**The mean nearest-neighbour distance and surface energy of films with (001) faces**

This table gives calculated mean nearest-neighbour distance and surface energy for 10 films with (001) faces. The method is PET-MAD-S 1.6, and the program is UPET 0.3.1.

| crystal | crystal structure | film | mean nearest-neighbour distance (Å) | surface energy (J/m²) |
|---|---|---|---|---|
| PbSe(001) | rock salt | 15.2 Å | 2.950 | 0.3 |
| TiAl(001) | C2/m | 8.6 Å | 2.719 | 2.4 |
| HfSi(001) | Pnma | 13.0 Å | 2.537 | 2.4 |
| TiSi2(001) | Fddd | 4.3 Å | 2.455 | 1.9 |
| YN(001) | rock salt | 22.1 Å | 2.406 | 1.2 |
| NbC(001) | rock salt | 13.4 Å | 2.177 | 1.4 |
| TiC(001) | rock salt | 10.7 Å | 2.128 | 2.0 |
| TiN(001) | rock salt | 12.6 Å | 2.073 | 1.3 |
| Ti2N(001) | rutile | 7.6 Å | 1.998 | 2.9 |
| SrCrO4(001) | P2_1/c | 3.4 Å | 1.778 | 0.4 |

For these crystals, the surface energy and the mean nearest-neighbour distance appear unrelated. Of all entries, PbSe(001) shows the largest mean nearest-neighbour distance and SrCrO4(001) the smallest mean nearest-neighbour distance.